The table gives the ionisation energy, electron affinity and minimum direct gap of 9 films that contain germanium, all of which I computed at the optB88-vdW level using VASP. The structures used here had been relaxed beforehand with PBE, a different method.

| crystal | crystal structure | film | ionisation energy (eV) | electron affinity (eV) | minimum direct gap (eV) |
|---|---|---|---|---|---|
| Si5Ge(11-20) | P3m1 | 7.8 Å, H-capped | 4.97 | 3.6 | 1.3 |
| Ge2TeS(010) | Cm | 4.0 Å | 5.20 | 4.2 | 1.3 |
| SiGe(110) | zinc blende | 9.9 Å, H-capped | 4.81 | 3.6 | 1.2 |
| GeSnSe2(11-20) | R3m | 6.2 Å | 4.94 | 4.3 | 1.0 |
| Si3Ge(100) | P2/m | 19.2 Å, H-capped | 4.88 | 4.1 | 0.9 |
| GeSnTeSe(11-20) | R3m | 6.3 Å | 4.97 | 4.4 | 0.9 |
| Si2GeC(100) | Pmn2_1 | 10.0 Å | 5.05 | 4.7 | 0.6 |
| Ge3C(11-20) | P3m1 | 7.3 Å | 4.69 | 4.5 | 0.5 |
| BeGeAs2(11-20) | R3m | 9.7 Å | 5.27 | 5.1 | 0.2 |

Across the table, the electron affinity and the minimum direct gap broadly move in opposite directions. Compare Ge2TeS(010) and SiGe(110). The electron affinity of Ge2TeS(010) is larger (4.2 eV against 3.6 eV), but its minimum direct gap is larger (1.3 eV against 1.2 eV), contrary to the tendency.